**Substitution energy and distance to the site's neighbours for point defects in crystals that contain phosphorus**

This table lists substitution energy and distance to the site's neighbours for 16 point defects in crystals that contain phosphorus. All values were calculated with PBE in Quantum ESPRESSO.

```
crystal    crystal structure                                                             defect  substitution energy (eV)  mean distance to neighbours (Å)
In6AsP5                 P3m1                                         Ge-doped, cell of 36 atoms                     1.381                           2.6306
NbP                     Imm2  Si-doped, −3% biaxial strain in the (100) plane, cell of 36 atoms                     1.603                           2.5513
Al2AsP                   R3m                                         Zn-doped, cell of 32 atoms                     1.172                           2.4596
Na3BP2                P2_1/c                                         Se-doped, cell of 24 atoms                     0.455                           1.9498
Ga4PN3                 P-43m                                         Si-doped, cell of 32 atoms                     2.248                           2.3716
Al2PN                   P3m1                                         Hg-doped, cell of 36 atoms                     2.028                           2.4789
In4AsP3                   Pm                                          N-doped, cell of 32 atoms                     1.380                           2.2580
Li2CuP              P6_3/mmc                                         Pb-doped, cell of 32 atoms                     2.937                           2.9135
AlGa2AsP2               Imm2                                          N-doped, cell of 30 atoms                     0.515                           2.0420
Mo4BP2C                P-3m1                                         As-doped, cell of 32 atoms                     0.551                           2.6482
AlIn5P6                   Pm                                          S-doped, cell of 24 atoms                     0.102                           2.6601
Ir2P            antifluorite                                         Se-doped, cell of 24 atoms                     2.864                           2.4845
AlP              zinc blende                                         Te-doped, cell of 32 atoms                     1.522                           2.7032
Al3PN2                  P3m1                                          C-doped, cell of 24 atoms                     1.673                           1.9652
Nb6AsP5                   Cm                                         Ti-doped, cell of 36 atoms                    -0.193                           2.5478
GaIn2As2P               P3m1                                         Mg-doped, cell of 24 atoms                    -0.039                           2.5659
```

The distance to the site's neighbours ranges from 1.9498 Å for Se-doped Na3BP2 to 2.9135 Å for Pb-doped Li2CuP. In this table, distance to the site's neighbours and substitution energy show no clear relation.

The defects carry no charge. Atoms added or removed are taken from or given to the pure elements.